Calculated density of states near the Fermi level, minimum optical phonon frequency and mean nearest-neighbour distance for crystals of space group P6/mmm

For 12 crystals of space group P6/mmm, the density of states near the Fermi level, minimum optical phonon frequency and mean nearest-neighbour distance were calculated with r2SCAN in VASP. The results are given below.

```json
[
  {"crystal": "SnSb", "DOS within 0.2 eV of the Fermi level (states/eV per atom)": 0.492, "min. optical phonon at Γ (cm⁻¹)": 32.0, "mean nearest-neighbour distance (Å)": 3.0820},
  {"crystal": "LaB2", "DOS within 0.2 eV of the Fermi level (states/eV per atom)": 0.546, "min. optical phonon at Γ (cm⁻¹)": 264.5, "mean nearest-neighbour distance (Å)": 2.2424},
  {"crystal": "ThAl2", "DOS within 0.2 eV of the Fermi level (states/eV per atom)": 0.200, "min. optical phonon at Γ (cm⁻¹)": 146.2, "mean nearest-neighbour distance (Å)": 2.7897},
  {"crystal": "IrPb", "DOS within 0.2 eV of the Fermi level (states/eV per atom)": 0.334, "min. optical phonon at Γ (cm⁻¹)": -111.3, "mean nearest-neighbour distance (Å)": 2.8123},
  {"crystal": "RbIn3Se2", "DOS within 0.2 eV of the Fermi level (states/eV per atom)": 0.296, "min. optical phonon at Γ (cm⁻¹)": -62.3, "mean nearest-neighbour distance (Å)": 3.1710},
  {"crystal": "ScNi3B2", "DOS within 0.2 eV of the Fermi level (states/eV per atom)": 0.602, "min. optical phonon at Γ (cm⁻¹)": 152.3, "mean nearest-neighbour distance (Å)": 2.1932},
  {"crystal": "SrGa2", "DOS within 0.2 eV of the Fermi level (states/eV per atom)": 0.395, "min. optical phonon at Γ (cm⁻¹)": 72.0, "mean nearest-neighbour distance (Å)": 2.8107},
  {"crystal": "SrAu2", "DOS within 0.2 eV of the Fermi level (states/eV per atom)": 0.301, "min. optical phonon at Γ (cm⁻¹)": 49.8, "mean nearest-neighbour distance (Å)": 2.9545},
  {"crystal": "ThNi2H2", "DOS within 0.2 eV of the Fermi level (states/eV per atom)": 0.500, "min. optical phonon at Γ (cm⁻¹)": 118.4, "mean nearest-neighbour distance (Å)": 1.8988},
  {"crystal": "ScCo3B2", "DOS within 0.2 eV of the Fermi level (states/eV per atom)": 0.505, "min. optical phonon at Γ (cm⁻¹)": 164.3, "mean nearest-neighbour distance (Å)": 2.1605},
  {"crystal": "LaCu2", "DOS within 0.2 eV of the Fermi level (states/eV per atom)": 0.598, "min. optical phonon at Γ (cm⁻¹)": 107.5, "mean nearest-neighbour distance (Å)": 2.7055},
  {"crystal": "ThAu2", "DOS within 0.2 eV of the Fermi level (states/eV per atom)": 0.561, "min. optical phonon at Γ (cm⁻¹)": 63.0, "mean nearest-neighbour distance (Å)": 2.9229}
]
```

The largest and smallest values of minimum optical phonon frequency are found for LaB2 (264.5 cm⁻¹) and IrPb (-111.3 cm⁻¹) respectively. Crystals with a larger mean nearest-neighbour distance tend to have a lower minimum optical phonon frequency, though not without exception.

LaB2 is an exception to this: its mean nearest-neighbour distance is larger than that of ThNi2H2 (2.2424 Å against 1.8988 Å), yet its minimum optical phonon frequency is higher (264.5 cm⁻¹ against 118.4 cm⁻¹). A mean minimum optical phonon frequency of 193.7 cm⁻¹ is found for the 3 crystals that contain boron. The other crystals average 46.1 cm⁻¹. The mean nearest-neighbour distance is almost equal for ThAl2 and IrPb, at 2.7897 Å and 2.8123 Å. Their minimum optical phonon frequency differs clearly, with 146.2 cm⁻¹ against -111.3 cm⁻¹. Imaginary phonon frequencies are listed as negative numbers in this table. Any such entry means the structure is not stable in its current form.